Density and volume per atom across crystals that contain tantalum

This table holds density and volume per atom for 6 crystals that contain tantalum. The values come from PBEsol calculations in GPAW 26.7.0.

```
crystal          density (g/cm³)  volume per atom (Å³)
TaNb3W4 (Cmmm)             15.05                16.482
ZrTa7Si8 (Pmmm)            10.48                15.672
Ta2CrN3 (P-62m)            11.88                10.625
TaNbCN (P3)                10.76                11.569
TaSi2 (Cmcm)                8.87                14.799
Ta2Nb4AsP5 (Cm)             8.44                15.785
```

The volume per atom is largest for TaNb3W4 (16.482 Å³) and smallest for Ta2CrN3 (10.625 Å³). Knowing the density of a crystal in this table says little about its volume per atom. The workflow computes density as the mean atomic mass in u divided by the volume per atom in Å³, multiplied by 1.6605 to obtain g/cm³.